The table below lists the lattice parameter a and formation energy of 13 crystals of the CsCl type that contain aluminium, calculated at the PBE level with VASP.

\begin{tabular}{lrr}
\hline
crystal & a (Å) & formation energy (eV/atom) \\
\hline
ZnAl & 3.197 & 0.13 \\
AlNi & 2.893 & -0.66 \\
TaAl & 3.224 & 0.08 \\
AlPt & 3.089 & -0.93 \\
TiAl & 3.185 & -0.27 \\
AlIn & 3.558 & 0.20 \\
MgAl & 3.386 & 0.06 \\
AlAu & 3.217 & -0.26 \\
MnAl & 2.944 & -0.11 \\
AlAg & 3.236 & 0.03 \\
AlFe & 2.874 & -0.34 \\
AlCo & 2.852 & -0.61 \\
AlGa & 3.293 & 0.08 \\
\hline
\end{tabular}

The lattice parameter a ranges from 2.852 Å for AlCo to 3.558 Å for AlIn. In general, a higher formation energy goes along with a larger lattice parameter a in this set. Not all pairs follow the trend. For ZnAl, the formation energy is higher than for MgAl (0.13 eV/atom against 0.06 eV/atom), while the lattice parameter a of ZnAl (3.197 Å) is smaller than that of MgAl (3.386 Å). Another case of this kind is AlFe, whose formation energy of −0.34 eV/atom exceeds the −0.93 eV/atom of AlPt, yet whose lattice parameter a of 2.874 Å is smaller than the corresponding 3.089 Å.